A table of minimum optical phonon frequency and elastic constant C12 for crystals of three elements

For 13 crystals of three elements, the minimum optical phonon frequency and elastic constant C12 were calculated with PBE, using VASP. The results are gathered in the table below.

```
crystal	min. optical phonon at Γ (cm⁻¹)	C12 (GPa)
LiSbF4 (R-3m)	-196.27	57
AlInBi2 (P3m1)	24.07	26
LiCuCl2 (P3m1)	55.06	30
Mg2SnSe3 (P-3m1)	61.45	35
B2TeS2 (I4_1md)	90.36	19
BaZn2B2 (I4/mmm)	94.50	6
InCuO2 (R-3m)	122.01	69
MnHgSi (half-Heusler)	138.80	73
LiIn2Ru (Heusler)	139.90	83
TiCu2Ag (Heusler)	141.49	119
Al2NiRu (P4/mmm)	158.50	129
TiMnCo2 (Heusler)	213.14	136
MgSiO3 (R-3)	271.01	139
```

Crystals with a higher elastic constant C12 tend to have a higher minimum optical phonon frequency as well. The tendency is not without exceptions. Compare LiSbF4 with BaZn2B2: the elastic constant C12 of LiSbF4, 57 GPa, is higher than the 6 GPa of BaZn2B2, and yet the minimum optical phonon frequency of LiSbF4, -196.27 cm⁻¹, is lower than that of BaZn2B2, 94.50 cm⁻¹. The elastic constant C12 ranges from 6 GPa for BaZn2B2 to 139 GPa for MgSiO3. The table gives the phonon frequencies of the structure. Negative values here are imaginary frequencies, which indicate that the structure is not stable in this arrangement.